Below you will find 19 crystals of space group P31m, each with its effective electron mass, effective hole mass and formation energy. These numbers were calculated, not measured: the method is r2SCAN, and the program is VASP.

<table>
<tr><th>crystal</th><th>electron mass (mₑ)</th><th>hole mass (mₑ)</th><th>formation energy (eV/atom)</th></tr>
<tr><td>Sc3Al3GaB5N12</td><td>1.297</td><td>1.0</td><td>-1.0016</td></tr>
<tr><td>Mg5ZnTe6</td><td>0.198</td><td>0.5</td><td>-0.9683</td></tr>
<tr><td>Al3GaIn2N6</td><td>0.205</td><td>0.5</td><td>-0.9164</td></tr>
<tr><td>Sc3Al3In5BN12</td><td>0.203</td><td>0.8</td><td>-0.8865</td></tr>
<tr><td>Mg5Cd6HgTe6S6</td><td>0.196</td><td>0.4</td><td>-0.8340</td></tr>
<tr><td>Zn6Cd6TeSe2S9</td><td>0.157</td><td>0.4</td><td>-0.8101</td></tr>
<tr><td>Al6As5N</td><td>0.165</td><td>0.3</td><td>-0.6928</td></tr>
<tr><td>Zn6Te5O</td><td>0.110</td><td>0.3</td><td>-0.6517</td></tr>
<tr><td>AlGa3In2N6</td><td>0.162</td><td>0.4</td><td>-0.6251</td></tr>
<tr><td>Zn6Te5S</td><td>0.146</td><td>0.3</td><td>-0.6108</td></tr>
<tr><td>Zn6Te5Se</td><td>0.128</td><td>0.3</td><td>-0.6005</td></tr>
<tr><td>Zn2CdHg3Se3S3</td><td>0.063</td><td>0.2</td><td>-0.5166</td></tr>
<tr><td>Cd5HgTe6</td><td>0.074</td><td>0.2</td><td>-0.4971</td></tr>
<tr><td>AlIn2Si3C3N3</td><td>0.293</td><td>0.5</td><td>-0.4709</td></tr>
<tr><td>Ga6SbAs5</td><td>0.055</td><td>0.1</td><td>-0.3961</td></tr>
<tr><td>Al2GaIn3Sb6</td><td>0.056</td><td>0.1</td><td>-0.2157</td></tr>
<tr><td>Zn3SiGe2C3S3</td><td>0.345</td><td>0.5</td><td>-0.1364</td></tr>
<tr><td>Si6Ge5Sn</td><td>0.353</td><td>0.2</td><td>0.0553</td></tr>
<tr><td>Si6SnC5</td><td>0.466</td><td>0.5</td><td>0.2905</td></tr>
</table>

There is a tendency here: a larger effective hole mass usually goes along with a larger effective electron mass. The trend is not followed by Zn6Cd6TeSe2S9 and Si6Ge5Sn. The effective hole mass of Zn6Cd6TeSe2S9 is larger (0.4 mₑ, against 0.2 mₑ for Si6Ge5Sn), while the effective electron mass of Zn6Cd6TeSe2S9, at 0.157 mₑ, is smaller than the 0.353 mₑ of Si6Ge5Sn. Of all the crystals in the table, Sc3Al3GaB5N12 has the largest effective electron mass, 1.297 mₑ, and Ga6SbAs5 has the smallest, 0.055 mₑ. Look at the series Zn6Te5O 0.110 mₑ, Zn6Te5S 0.146 mₑ, Zn6Te5Se 0.128 mₑ. Only one element is swapped, each time for the next one down its group, yet the effective electron mass does not move in one direction throughout.